## Effective electron masses across a set of crystals of space group C2/m that contain oxygen

None of the values in this table are measured. The effective electron masses of these 12 crystals of space group C2/m that contain oxygen come from PBEsol calculations carried out in GPAW. One column is not a result of the calculations at all: the mean atomic mass is given by the formula.

| crystal | mean atomic mass (u) | electron mass (mₑ) |
|---|---|---|
| ZrSi3O8 | 25 | 1.07 |
| ZrSi2GeO8 | 29 | 0.78 |
| Y2InCu3O6 | 48 | 0.74 |
| AgSbO2 | 65 | 0.73 |
| K2WO4 | 47 | 0.58 |
| Al4GeO8 | 24 | 0.41 |
| Hf2Zn2GeO8 | 53 | 0.38 |
| SiGeO4 | 27 | 0.36 |
| ZrGe3O8 | 36 | 0.30 |
| In2Ge2O7 | 44 | 0.24 |
| CdSnO3 | 56 | 0.20 |
| GaInO3 | 47 | 0.17 |

If you look for a link between mean atomic mass and effective electron mass in these data, you will not find a clear one. The 3 crystals that contain silicon have a mean effective electron mass of 0.74 mₑ. For the others the mean is 0.42 mₑ.